What follows is a table of 12 point defects in crystals that contain selenium with their substitution energy, distance to the site's neighbours and maximum gap near the Fermi level, each value calculated with r2SCAN in the unnamed code.

```
crystal      crystal structure                                                                 defect  substitution energy (eV)  mean distance to neighbours (Å)  max. gap near the Fermi level (eV)
CdSe                  wurtzite                                              C-doped, cell of 36 atoms                       6.5                             2.31                                 0.4
MgCdSeS                   Pmm2                                              P-doped, cell of 32 atoms                       3.0                             2.54                                 1.3
Zn4BeTe2Se3               Imm2                                             Al-doped, cell of 30 atoms                       1.5                             2.56                                 1.6
Al3CuP2Se2               P-4m2                                             Sn-doped, cell of 32 atoms                       3.0                             2.57                                 0.9
ZnSe                  wurtzite                                             Ag-doped, cell of 36 atoms                       2.2                             2.58                                 1.7
Mo3Se4                     R-3                                              W-doped, cell of 28 atoms                       0.5                             2.64                                 1.2
Zn2HgTe2Se                  Cm  Ag-doped, +4.5% biaxial strain in the (10-10) plane, cell of 24 atoms                       0.7                             2.70                                 0.4
AlAgSe2             I2_12_12_1    Hg-doped, −1.5% biaxial strain in the (100) plane, cell of 32 atoms                       1.2                             2.82                                 1.2
Pb5Te3Se2                 R-3m                                             Na-doped, cell of 30 atoms                      -0.5                             3.12                                 1.1
KNaSe             half-Heusler                                              P-doped, cell of 24 atoms                       3.5                             3.17                                 1.6
Pb3SeS2                 I4/mmm                                              I-doped, cell of 30 atoms                       1.0                             3.28                                 0.8
Bi2SeO2                 I4/mmm                                             Te-doped, cell of 25 atoms                       0.6                             3.59                                 0.7
```

Between the substitution energy and the maximum gap near the Fermi level I can see no clear relation in this table.

These are neutral defects, and their energies assume the atoms are exchanged with the pure elements.